## Computed mean nearest-neighbour distance and density of states near the Fermi level of crystals of three elements

Calculations with PBEsol in VASP 6.6.1 supplied the mean nearest-neighbour distance and density of states near the Fermi level shown here for 13 crystals of three elements.

```
crystal,structure,mean nearest-neighbour distance (Å),DOS within 0.2 eV of the Fermi level (states/eV per atom)
NaPrS2,R-3m,2.8302,1.986
Mn2Fe2Co,I4mm,2.3975,1.012
V3NiSi4,R3,2.3776,0.698
V3FeSi4,R3,2.3481,0.673
Mn3Zn4Cu,Cmmm,2.5683,0.669
LiLaAg2,P4/mmm,3.0763,0.629
ZrMoC,I4_1md,2.0841,0.578
HgPt6Sn,R-3m,2.7083,0.524
ZrAl2Pt,Pmma,2.7893,0.507
NbWMo2,P4/mmm,2.7430,0.478
Li3MgTl4,P-4m2,3.0524,0.439
Cd3Pt3Sn2,Pmm2,2.7906,0.376
GePb4C3,P-4m2,2.3651,0.181
```

Sorted by mean nearest-neighbour distance, the crystals fall in no recognizable order of density of states near the Fermi level. Close in mean nearest-neighbour distance, at 2.8302 Å and 2.7906 Å, the crystals NaPrS2 and Cd3Pt3Sn2 still differ markedly in density of states near the Fermi level, with 1.986 states/eV per atom and 0.376 states/eV per atom.